The table below lists the effective hole mass and band gap of 7 crystals of four elements, as calculated with PBEsol in SIESTA. Before the calculations, the structures were relaxed with r2SCAN. The mean atomic mass is obtained from the formula, not from the computational results.

| crystal | hole mass (mₑ) | band gap (eV) | mean atomic mass (u) |
|---|---|---|---|
| Cs3RbPb4Br12 (Pm) | 1.57 | 2.79 | 114 |
| Cs2Tl2Br3Cl3 (Fmm2) | 0.53 | 0.61 | 102 |
| Hf2TiSiO8 (Cmm2) | 2.16 | 2.01 | 47 |
| Sc2AlGaN4 (I-4) | 2.56 | 2.68 | 30 |
| ScTa2AlO8 (P2) | 1.87 | 3.41 | 47 |
| Al6Sb3As2P (Pm) | 0.21 | 0.63 | 59 |
| SrCaHf2O6 (I-42m) | 0.94 | 4.11 | 58 |

The effective hole mass is largest for Sc2AlGaN4, with 2.56 mₑ, and smallest for Al6Sb3As2P, with 0.21 mₑ. A higher mean atomic mass is usually accompanied by a smaller effective hole mass in this table. Not every pair follows the trend. Cs3RbPb4Br12, whose mean atomic mass is higher than that of Al6Sb3As2P (114 u versus 59 u), has an effective hole mass of 1.57 mₑ, which is larger than the 0.21 mₑ found for Al6Sb3As2P. Calculations of this kind do not show whether all of these crystals can be made, and some of them exist only on paper.